For each of 11 point defects in crystals that contain selenium, the maximum gap near the Fermi level, distance to the site's neighbours and change in volume per atom given in the table were obtained from optB88-vdW calculations carried out with CP2K 2026.2.

| crystal | crystal structure | defect | max. gap near the Fermi level (eV) | mean distance to neighbours (Å) | change in volume (%) |
|---|---|---|---|---|---|
| WMo3Se3S5 | Pm | Cl-doped, cell of 24 atoms | 0.54 | 2.5708 | 0.24 |
| LiGa2CuSe4 | I-4 | Sn-doped, cell of 32 atoms | 0.29 | 2.7487 | 2.75 |
| W2TeSe3 | P3m1 | 16.7% Cl | 0.27 | 2.6337 | -1.20 |
| InSe | R3m | Pb-doped, cell of 28 atoms | 0.25 | 2.9122 | 1.15 |
| Mo2SeS3 | P3m1 | P-doped, cell of 24 atoms | 0.34 | 2.4290 | -1.23 |
| Se5S | P1 | 10% Sb | 0.39 | 2.7153 | 1.13 |
| PbSe | rock salt | I-doped, cell of 32 atoms | 0.45 | 3.3470 | 1.82 |
| HfSe2 | CdI2 type | 11.1% In | 0.57 | 2.7896 | 0.46 |
| Pb2SeS | R-3m | Cl-doped, cell of 28 atoms | 0.61 | 3.2296 | 0.41 |
| WMoSe4 | P-6m2 | 6.25% Sb | 0.87 | 2.7913 | 1.65 |
| W2TeSe2S | P3m1 | As-doped, cell of 24 atoms | 0.30 | 2.5603 | -0.61 |

A positive relation between change in volume per atom and distance to the site's neighbours is apparent. Crystals whose change in volume per atom is larger generally have a larger distance to the site's neighbours, though not in every case. Sn-doped LiGa2CuSe4 and Cl-doped Pb2SeS go against this tendency. Sn-doped LiGa2CuSe4 has the larger change in volume per atom of the two (2.75 % against 0.41 %). Yet its distance to the site's neighbours is smaller: 2.7487 Å against 3.2296 Å. Averaged over the 5 crystals that contain sulfur, the change in volume per atom is -0.01 %. The remaining crystals average 1.10 %. With a change in volume per atom of 2.75 %, Sn-doped LiGa2CuSe4 stands at the top of the set. P-doped Mo2SeS3 stands at the bottom, with -1.23 %.